### Computed maximum atomic spin moment, maximum gap near the Fermi level and distance to the site's neighbours across point defects in crystals that contain indium

Using VASP with r2SCAN, the maximum atomic spin moment, maximum gap near the Fermi level and distance to the site's neighbours were calculated for 8 point defects in crystals that contain indium, and the table below gives the values.

```
crystal    crystal structure                      defect  max. spin moment of an atom (μB)  max. gap near the Fermi level (eV)  mean distance to neighbours (Å)
LiInS2                 I-42d                      25% Sb                              0.34                               0.875                            2.811
MgIn4CdS8              F-43m                    12.5% Zn                              0.09                               1.953                            2.538
YScAlInN4                 Cm   C-doped, cell of 32 atoms                              0.30                               0.776                            2.342
In2O3                   R-3c  Hg-doped, cell of 30 atoms                              0.14                               0.857                            2.319
ScIn3O6                   R3  Ca-doped, cell of 40 atoms                              0.08                               2.620                            2.313
GaInO3                   R32  Zn-doped, cell of 40 atoms                              0.10                               2.258                            2.136
InAlN2                    Cm   C-doped, cell of 36 atoms                              0.29                               0.565                            2.102
Al2GaInN4              P-42m  Ti-doped, cell of 32 atoms                              0.80                               2.548                            2.032
```

With 2.811 Å, LiInS2 with 25% Sb shows the largest distance to the site's neighbours of the set, whereas Ti-doped Al2GaInN4, at 2.032 Å, shows the smallest distance to the site's neighbours. As far as this table shows, the distance to the site's neighbours cannot be told from the maximum gap near the Fermi level. The 3 crystals that contain aluminium have a mean distance to the site's neighbours of 2.159 Å, the others one of 2.423 Å.